Table of maximum gap near the Fermi level and maximum atomic spin moment for point defects in crystals that contain oxygen

In the following table you will find 12 point defects in crystals that contain oxygen together with their maximum gap near the Fermi level and maximum atomic spin moment. All of these numbers were calculated with HSE06 in VASP 6.6.1. For the structures themselves I relied on a prior relaxation with PBEsol.

| crystal | crystal structure | defect | max. gap near the Fermi level (eV) | max. spin moment of an atom (μB) |
|---|---|---|---|---|
| ZnCdSiO4 | I2_12_12_1 | P-doped, cell of 28 atoms | 2.1 | 0.36 |
| HfTiO4 | Pc | Ti vacancy, cell of 23 atoms | 1.7 | 0.73 |
| LiAlO2 | R-3m | Al vacancy, cell of 51 atoms | 6.9 | 0.39 |
| CsInO2 | P6_3/mmc | In vacancy, cell of 31 atoms | 2.1 | 0.45 |
| V2Pb3O8 | C2 | Bi-doped, cell of 26 atoms | 2.8 | 0.47 |
| AlInCdO4 | Cm | Cd vacancy, −1.6% biaxial strain in the (11-20) plane, cell of 27 atoms | 1.8 | 0.50 |
| Ni2SiO4 | spinel | 25% Ga | 3.4 | 1.70 |
| Ba3Hf2SnO9 | P-3m1 | N-doped, cell of 30 atoms | 3.4 | 0.58 |
| MgZnO2 | Pmn2_1 | 25% N, +1% biaxial strain in the (001) plane | 1.8 | 0.58 |
| GeSn3O8 | Immm | N-doped, cell of 24 atoms | 2.8 | 0.62 |
| SrTiO3 | I4/mcm | Re-doped, cell of 40 atoms | 2.1 | 1.64 |
| Ag2O | P4_2/nnm | Pt-doped, −0.8% biaxial strain in the (001) plane, cell of 24 atoms | 0.6 | 0.50 |

If I sort the crystals by maximum gap near the Fermi level, the maximum atomic spin moments show no clear pattern along the list. I find the largest maximum atomic spin moment for Ni2SiO4 with 25% Ga, 1.70 μB, and the smallest for P-doped ZnCdSiO4, 0.36 μB.